### Lattice parameter c, mean nearest-neighbour distance and density of crystals of space group P6_222

Each row is one of 6 crystals of space group P6_222, with its lattice parameter c, mean nearest-neighbour distance and density as calculated with MS2 in VASP 6.6.1.

| crystal | c (Å) | mean nearest-neighbour distance (Å) | density (g/cm³) |
|---|---|---|---|
| SiO2 | 5.54 | 1.608 | 2.434 |
| GeO2 | 5.97 | 1.757 | 3.428 |
| TiO2 | 6.28 | 1.822 | 2.193 |
| CrSi2 | 6.30 | 2.447 | 5.167 |
| SnO2 | 6.59 | 1.927 | 3.674 |
| WSi2 | 6.60 | 2.559 | 9.986 |

Nothing in the table has a mean nearest-neighbour distance above that of WSi2, 2.559 Å, or below that of SiO2, 1.608 Å. Most of the time, the crystal with the larger mean nearest-neighbour distance is also the one with the larger lattice parameter c. Not every pair fits. With 2.447 Å, CrSi2 has a larger mean nearest-neighbour distance than SnO2 (1.927 Å), and still its lattice parameter c of 6.30 Å is smaller than that of SnO2, 6.59 Å.